**Films that contain antimony: surface energy and band gap**

The table below lists the surface energy and band gap of 8 films that contain antimony, calculated with PBE in GPAW 26.7.0.

```
crystal	crystal structure	film	surface energy (J/m²)	band gap (eV)
HfZnSb2(11-20)	R3m	6.8 Å	0.384	0.000
Ba4BiSb(100)	I4mm	8.0 Å	0.397	0.000
In4SbAsP2(010)	Cm	8.7 Å	0.440	0.942
LaCuSbO(100)	P4/nmm	4.1 Å	0.589	0.000
MnSb(11-20)	NiAs type	4.1 Å	0.684	0.000
Al3SbAs2(010)	Imm2	6.3 Å	0.715	0.000
InCu2Sb(11-20)	P-6m2	8.4 Å	0.764	0.000
NiSb2(100)	Pnnm	13.1 Å	0.989	0.000
```

The surface energy is highest for NiSb2(100) and lowest for HfZnSb2(11-20), at 0.989 J/m² and 0.384 J/m² respectively. The band gap and the surface energy show no clear relation in this table.